### Minimum direct gap and electron affinity calculated for films that contain sulfur

The minimum direct gap and electron affinity of 9 films that contain sulfur are listed in the table below. All values were calculated at the SCAN level with VASP. Prior to these calculations, all structures were relaxed at the PBEsol level.

| crystal | crystal structure | film | minimum direct gap (eV) | electron affinity (eV) |
|---|---|---|---|---|
| Pt3SeS2(101) | – | 9 Å, Se at the surface | 0.5 | 4.96 |
| PtS(101) | – | 9 Å, S at the surface | 0.9 | 5.04 |
| Hg2SeS(11-20) | P3m1 | 8.5 Å | 1.0 | 4.68 |
| CdPbS2(10-10) | R-3m | 5.8 Å | 1.5 | 3.85 |
| Sn2TeS(11-20) | R-3m | 4.3 Å | 1.5 | 3.62 |
| Rb2S(010) | Pnma | 5.0 Å | 1.6 | 0.69 |
| Al6SeC3S2(10-10) | – | 10 Å, Al at the surface | 1.9 | 3.07 |
| BaSrS2(110) | – | 8 Å, Ba at the surface | 2.6 | 1.13 |
| Mg2SeS(010) | Pmmn | 5.3 Å | 3.2 | 2.51 |

A larger electron affinity is generally accompanied by a smaller minimum direct gap, although the trend is not strict. A deviation is observed for Mg2SeS(010) compared with Rb2S(010). Its electron affinity is larger (2.51 eV against 0.69 eV), but its minimum direct gap (3.2 eV) is larger than that of Rb2S(010) (1.6 eV). The minimum direct gap ranges from 0.5 eV for Pt3SeS2(101) to 3.2 eV for Mg2SeS(010).